## Table of calculated band gap, mean nearest-neighbour distance and effective electron mass: crystals that contain lead

The table below lists the band gap, mean nearest-neighbour distance and effective electron mass of 18 crystals that contain lead. All values were calculated with AM05 in SIESTA.

```
crystal        structure  band gap (eV)  mean nearest-neighbour distance (Å)  electron mass (mₑ)
Ba2Hf4SnPbO12       Pmm2           3.19                                2.152                1.09
PbTiO3              Amm2           1.93                                2.009                0.78
SiGePb2O8             Pm           0.30                                1.948                0.77
ZnCdPbSe3           P3m1           1.18                                2.609                0.58
MgPbS2              P3m1           1.20                                2.577                0.48
MgHfTiPbO6         F-43m           1.86                                2.124                0.46
Hg3PbS4            P-43m           0.87                                2.587                0.43
PbSb2O6            P-31m           1.78                                2.098                0.41
SiGe2PbO8           P3m1           0.62                                1.716                0.38
Ag2GePbTe4          Ama2           0.45                                2.733                0.34
InPbI3              Cmcm           1.78                                3.247                0.33
HfSnPb2O6           I4mm           2.39                                2.156                0.31
TiSnPb2O6          Fm-3m           2.49                                2.143                0.30
MgPbSeS              R3m           0.90                                2.783                0.28
MgPbTeSe             R3m           0.58                                2.941                0.22
Pb5Te4S           I4/mmm           0.45                                3.125                0.18
PbTe           rock salt           0.81                                3.247                0.13
CdSnPb2Se4           R3m           0.32                                2.970                0.12
```

The mean nearest-neighbour distance and the effective electron mass mostly move in opposite directions. A crystal with a larger mean nearest-neighbour distance usually has a smaller effective electron mass. One exception: Ba2Hf4SnPbO12 has a larger mean nearest-neighbour distance than SiGe2PbO8 (2.152 Å against 1.716 Å), while the effective electron mass of Ba2Hf4SnPbO12 is larger (1.09 mₑ against 0.38 mₑ). A further exception appears for ZnCdPbSe3 and TiSnPb2O6. Although the mean nearest-neighbour distance of ZnCdPbSe3 (2.609 Å) is larger than that of TiSnPb2O6 (2.143 Å), the effective electron mass of ZnCdPbSe3, 0.58 mₑ, is larger than the 0.30 mₑ found for TiSnPb2O6. Measured band gaps are usually larger than those calculated with AM05. Whether all of these crystals can be made is not something these calculations can tell. Some of them are known only on paper.